## Calculated band gap and effective electron mass of crystals of space group P4/mmm that contain oxygen

This table contains calculated band gap and effective electron mass for 7 crystals of space group P4/mmm that contain oxygen. Method: LDA. Program: VASP 6.6.1. Lattice parameters and atomic positions come from an earlier relaxation with r2SCAN. The mean atomic mass is not a calculated result. It follows from the chemical formula.

| crystal | mean atomic mass (u) | band gap (eV) | electron mass (mₑ) |
|---|---|---|---|
| SrTiAl2O6 | 28.5 | 0.3 | 0.870 |
| ZrAl2PbO6 | 44.8 | 1.8 | 0.688 |
| HfAl2PbO6 | 53.6 | 2.1 | 0.494 |
| Ba2ZrHfO6 | 64.0 | 3.2 | 0.487 |
| ZrTiGe2O6 | 38.0 | 1.5 | 0.287 |
| ZrSnPb2O6 | 72.0 | 2.3 | 0.279 |
| Ba2HfPbO6 | 75.6 | 0.5 | 0.189 |

Across the table, the effective electron mass ranges from 0.189 mₑ for Ba2HfPbO6 to 0.870 mₑ for SrTiAl2O6. Where the mean atomic mass is higher, the effective electron mass is mostly smaller. An exception is HfAl2PbO6: its mean atomic mass is higher than that of ZrTiGe2O6 (53.6 u against 38.0 u), but its effective electron mass is larger (0.494 mₑ against 0.287 mₑ). Among the 3 crystals that contain aluminium, the effective electron mass averages 0.684 mₑ. The other crystals average 0.310 mₑ.